Calculated with r2SCAN in VASP 6.6.1, the volume per atom, density and effective electron mass of 7 crystals of four elements are collected in the table below.

```
crystal,structure,volume per atom (Å³),density (g/cm³),electron mass (mₑ)
AgSiBO4,I-4,11.23,4.5,0.505
YAl2Cu3O6,C2/m,11.51,5.2,0.682
Y2AlGaO6,R3,11.70,5.3,0.447
Zn3GaInO6,R3m,12.18,5.9,0.178
Zn6Te3Se2S,P3m1,25.04,5.3,0.139
NaLiY2Te4,Cm,30.23,4.9,0.429
Mg3Zn2CdTe6,Cm,32.21,4.6,0.168
```

At the top of the volume per atom range sits Mg3Zn2CdTe6 with 32.21 Å³. At the bottom is AgSiBO4 with 11.23 Å³. Volume per atom and effective electron mass tend to move in opposite directions here, with some exceptions.

One exception: YAl2Cu3O6 has the larger volume per atom (11.51 Å³ against 11.23 Å³ for AgSiBO4), yet its effective electron mass (0.682 mₑ) is larger than that of AgSiBO4 (0.505 mₑ). Of the crystals in the table, 3 contain tellurium. Their mean volume per atom is 29.16 Å³, compared with 11.65 Å³ for the remainder.